Table of mean nearest-neighbour distance and band gap, crystals that contain tin

Calculated values (rev-vdW-DF2, VASP) of the mean nearest-neighbour distance and band gap are tabulated for 12 crystals that contain tin.

| crystal | mean nearest-neighbour distance (Å) | band gap (eV) |
|---|---|---|
| Pt2Sn2SeS7 (P3m1) | 2.51 | 0.50 |
| SnPbO3 (P4mm) | 2.15 | 1.07 |
| ZnSnO2 (Imma) | 2.07 | 1.45 |
| TiVSnSe6 (P3m1) | 2.60 | 0.00 |
| Ge4SnSeS4 (R3m) | 2.64 | 0.34 |
| WSn2Se6 (C2/m) | 2.62 | 0.00 |
| SnPbBr6 (P312) | 2.71 | 1.15 |
| Sn2Te2C (I4/mmm) | 2.58 | 0.00 |
| CaZnSn2O4 (P4mm) | 2.16 | 1.47 |
| ZnCuSn2O4 (P4mm) | 2.05 | 0.00 |
| GeSnS2 (P4/nmm) | 2.65 | 0.20 |
| Sn2As2Te4S (P-3m1) | 2.92 | 0.16 |

No tendency linking the mean nearest-neighbour distance to the band gap can be made out from these values. Split by whether they contain oxygen, the crystals give mean band gaps of 1.00 eV (4 crystals) and 0.29 eV (the rest). It is not shown by these calculations that all of the crystals can be made. Some exist only on paper.